Crystals that contain zirconium compared by formation energy and band gap

For 6 crystals that contain zirconium, we calculated the formation energy and band gap with PBEsol in GPAW, and the results are listed in the table. Do not confuse the mean atomic mass with the calculated values. It is taken from the formula.

```
crystal,structure,formation energy (eV/atom),mean atomic mass (u),band gap (eV)
ZrSiO4,Ima2,-2.94,30.55,4.519
BaSrZrSnO6,P4/nmm,-2.84,53.09,2.506
BaZrNbSnO6,F-43m,-2.67,53.62,0.000
Zr3HfSe8,C2/c,-1.21,90.33,0.481
Zr8Al4CN3,P-3m1,-1.10,55.73,0.000
ZrHfWC,P-6m2,-0.24,116.39,0.000
```

If we split the table, the 3 crystals that contain oxygen average 2.342 eV in band gap, and the rest average 0.160 eV. Compare formation energy and band gap and you find that the higher the formation energy, the smaller the band gap, in most but not all cases. A counterexample is Zr3HfSe8, which has a higher formation energy than BaZrNbSnO6 (−1.21 eV/atom against −2.67 eV/atom) and still a band gap that is larger (0.481 eV against 0.000 eV).